**Density of states near the Fermi level, distance to the site's neighbours and change in volume per atom across point defects in crystals that contain nickel, as calculated**

Each of the 11 point defects in crystals that contain nickel in this table has its density of states near the Fermi level, distance to the site's neighbours and change in volume per atom from an HSE06 calculation run in the unnamed code.

| crystal | crystal structure | defect | DOS within 0.4 eV of the Fermi level (states/eV per atom) | mean distance to neighbours (Å) | change in volume (%) |
|---|---|---|---|---|---|
| Ta2Ni3 | P4/nmm | V-doped, cell of 40 atoms | 0.33 | 2.516 | -0.89 |
| NbAl5Ni2 | I4/mmm | Fe-doped, cell of 32 atoms | 0.20 | 2.541 | -0.37 |
| Ti5Ni4P4 | I4/m | Co-doped, cell of 26 atoms | 0.47 | 2.545 | -0.25 |
| HfNi2Si2 | I4/mmm | W-doped, cell of 45 atoms | 0.34 | 2.928 | -1.09 |
| CaNiGe | P4/nmm | In-doped, cell of 24 atoms | 0.42 | 2.690 | 2.52 |
| In2Ni3Se2 | R-3m | Pt-doped, cell of 28 atoms | 0.31 | 2.414 | 1.50 |
| Ni2Si3 | P6_3/mmc | Co-doped, cell of 30 atoms | 0.22 | 2.314 | -0.24 |
| FeNi3 | Cu3Au type | Re-doped, cell of 32 atoms | 0.22 | 2.543 | 0.84 |
| Hf2Ni2Si3 | Cmcm | Ge-doped, cell of 28 atoms | 0.27 | 2.365 | 0.61 |
| Ni2Ge | P6_3/mmc | Pt-doped, cell of 36 atoms | 0.39 | 2.655 | 1.39 |
| NiSi2 | fluorite | Mn-doped, cell of 24 atoms | 0.17 | 2.412 | 0.00 |

Across the table, changes in volume per atom run from -1.09 % for W-doped HfNi2Si2 to 2.52 % for In-doped CaNiGe. No clear link between change in volume per atom and density of states near the Fermi level emerges from these rows.